## Density, effective hole mass and effective electron mass of crystals of space group R3m that contain arsenic

Consider the 9 crystals of space group R3m that contain arsenic in the table below, whose density, effective hole mass and effective electron mass have been obtained from SCAN calculations run in VASP.

| crystal | density (g/cm³) | hole mass (mₑ) | electron mass (mₑ) |
|---|---|---|---|
| AlTlAsP | 5.7 | 0.09 | 0.038 |
| B5As4P | 4.8 | 0.24 | 0.299 |
| B5SbAs4 | 5.4 | 0.27 | 0.293 |
| B5As2P3 | 4.0 | 0.28 | 0.311 |
| AlAuAsI | 6.5 | 0.30 | 0.150 |
| AlBAsN | 4.3 | 0.31 | 0.351 |
| AlAuAsCl | 5.6 | 0.37 | 0.264 |
| YAlAsP | 3.4 | 0.41 | 0.623 |
| NaAsCO | 1.8 | 1.44 | 0.640 |

The effective electron mass and the density tend to move in opposite directions: where the effective electron mass is larger, the density is usually lower. A case that runs against it is AlAuAsI, whose effective electron mass of 0.150 mₑ exceeds the 0.038 mₑ of AlTlAsP, while its density of 6.5 g/cm³ is higher than the value for AlTlAsP, 5.7 g/cm³. The density is highest for AlAuAsI, at 6.5 g/cm³, and lowest for NaAsCO, at 1.8 g/cm³.